For 8 crystals of space group P-4m2 I calculated the estimated Vickers hardness, elastic constant C13 and elastic constant C33 with PET-MAD-S 1.6, using UPET. The results are in the table.

| crystal | estimated Vickers hardness (GPa) | C13 (GPa) | C33 (GPa) |
|---|---|---|---|
| In4Sb3N | 3 | 45 | 73.50 |
| SiGeSn6 | 3 | 35 | 64.73 |
| AlGaIn2Sb2As2 | 4 | 40 | 78.13 |
| GaInAs2 | 5 | 44 | 88.18 |
| Al2SbP | 5 | 46 | 97.22 |
| Ga2SbP | 6 | 43 | 97.49 |
| GaBP2 | 13 | 72 | 232.28 |
| B2PN | 28 | 141 | 490.37 |

Taking only the 4 crystals that contain phosphorus, I got a mean estimated Vickers hardness of 13 GPa. The others gave a mean of 4 GPa. Crystals with a higher estimated Vickers hardness mostly had a higher elastic constant C33 as well.